Ionisation energy, minimum direct gap and electron affinity of films with (010) faces

The table covers 11 films with (010) faces. Its columns give the ionisation energy, minimum direct gap and electron affinity, computed with LDA in GPAW 26.7.0. Before these calculations, each crystal structure had been relaxed with PBEsol.

```
crystal,crystal structure,film,ionisation energy (eV),minimum direct gap (eV),electron affinity (eV)
SrF2(010),Pnma,7.5 Å,7.6,6.18,1.47
ZnBeTeS(010),Cm,3.9 Å,6.0,3.38,2.85
NaHO(010),P2_1/m,5.1 Å,4.5,2.47,2.04
CsGaSe3(010),P2_1/c,12.8 Å,4.5,1.79,2.77
Sn2TeS(010),Cm,4.3 Å,4.8,1.29,3.76
Al2GaSb3(010),Imm2,19.6 Å,4.7,0.98,4.12
SrSnS3(010),Pnma,7.7 Å,5.7,0.95,4.76
Bi2Sb2Te3Se3(010),C2/m,8.4 Å,4.8,0.65,4.13
Al2GaP3(010),Imm2,5.8 Å,5.6,0.63,5.13
GeSnTe2(010),Cm,6.4 Å,4.6,0.55,4.25
Al3InAs4(010),Cm,6.1 Å,5.4,0.38,5.03
```

Knowing the ionisation energy of a crystal here does not help to guess its minimum direct gap.